Selected crystals of space group I4/mmm and their calculated volume per atom and band gap

Listed below are 6 crystals of space group I4/mmm together with their volume per atom and band gap. These quantities were computed with WC, and the calculations were run in SIESTA.

```
crystal  volume per atom (Å³)  band gap (eV)
SrCd4                  25.755          0.000
MoSi2                  13.450          0.000
Sc2InN3                11.796          0.467
Ba2TiO4                15.103          1.754
Ba2ZrO4                16.731          2.965
Ba2HfO4                16.476          3.413
```

No evident connection between the band gap and the volume per atom can be discerned in these data. In the series Ba2TiO4 1.754 eV, Ba2ZrO4 2.965 eV, Ba2HfO4 3.413 eV, a single element is replaced by the next one down its group of the periodic table, and the band gap rises at each step.